**Computed formation energy and volume per atom of selected crystals that contain aluminium**

For 17 crystals that contain aluminium, the formation energy and volume per atom were calculated with PBE, using CP2K, and are summarised in the table. Mean atomic masses are given for reference and were obtained from the formulae, not from the calculations. Volumes calculated with PBE are usually slightly larger than measured ones. The densities are therefore slightly too low.

```
crystal      structure  formation energy (eV/atom)  volume per atom (Å³)  mean atomic mass (u)
VAlRe2           F-43m                     -0.1252                 14.30                 112.6
AlGa3Bi2As2         Cm                     -0.1327                 28.43                 100.5
V2AlRe         Heusler                     -0.1937                 14.00                  78.8
Lu3AlO6             Cm                     -3.2331                 14.00                  64.8
Al2CuAg        Heusler                     -0.0024                 15.37                  56.3
Al2Ru             Fddd                     -0.6977                 14.10                  51.7
AlAs         rock salt                     -0.2201                 18.73                  51.0
AlGaIn2N4         P3m1                     -0.3349                 13.74                  47.8
LaLuAl2O6          R32                     -3.2062                 10.74                  46.4
Al4NiRu           R-3m                     -0.3674                 16.17                  44.6
LaAlO3            Imma                     -3.2437                 11.21                  42.8
Al3As2N           P3m1                     -0.4016                 18.89                  40.8
ScAlP2             R3m                     -0.7785                 23.47                  33.5
Ti5Al2C3          R-3m                     -0.8046                 13.28                  32.9
YScAl2N4         P-42m                     -1.3402                 13.42                  30.5
YAl3N4              Pm                     -1.3221                 12.39                  28.2
CaAl4O7           C2/c                     -3.0098                 12.80                  21.7
```

The volume per atom is largest for AlGa3Bi2As2, with 28.43 Å³, and smallest for LaLuAl2O6, with 10.74 Å³. A general tendency is seen: as the formation energy becomes higher, the volume per atom mostly becomes larger too. The tendency does not hold for V2AlRe compared with ScAlP2. With formation energy values of -0.1937 eV/atom and -0.7785 eV/atom, their volumes per atom are 14.00 Å³ and 23.47 Å³, so the volume per atom of V2AlRe is smaller.